## Crystals that contain silver and their calculated formation energy and mean nearest-neighbour distance

We calculate the formation energy and mean nearest-neighbour distance of 10 crystals that contain silver with r2SCAN, using the unnamed plane-wave code, and collect the values in the table below. The formula fixes the mean atomic mass, so this column does not depend on the calculations.

\begin{tabular}{lrrr}
\hline
crystal & mean atomic mass (u) & formation energy (eV/atom) & mean nearest-neighbour distance (Å) \\
\hline
AgAsN2 (I-42d) & 52.70 & 0.504 & 1.9416 \\
Ag3SbO4 (R3c) & 63.67 & -0.639 & 2.0477 \\
NiAg2GeSe4 (Pmn2\_1) & 82.87 & -0.177 & 2.3929 \\
Al3Ni2Ag3 (P4mm) & 65.24 & -0.046 & 2.5790 \\
AgSbSe (Pnma) & 102.87 & -0.130 & 2.5941 \\
Al3Ag (P2/c) & 47.20 & 0.022 & 2.7983 \\
LiAg3 (P6\_3/mmc) & 82.64 & -0.112 & 2.8373 \\
In2CuAg4Au (Pmm2) & 115.20 & -0.048 & 2.8558 \\
Sc5NiAg4 (P4/mmm) & 71.50 & -0.310 & 2.8947 \\
Mg6AgSb (Amm2) & 46.93 & -0.085 & 2.9345 \\
\hline
\end{tabular}

The mean nearest-neighbour distance is largest for Mg6AgSb, at 2.9345 Å, and smallest for AgAsN2, at 1.9416 Å. Across the table, the formation energy gives no clear indication of the mean nearest-neighbour distance.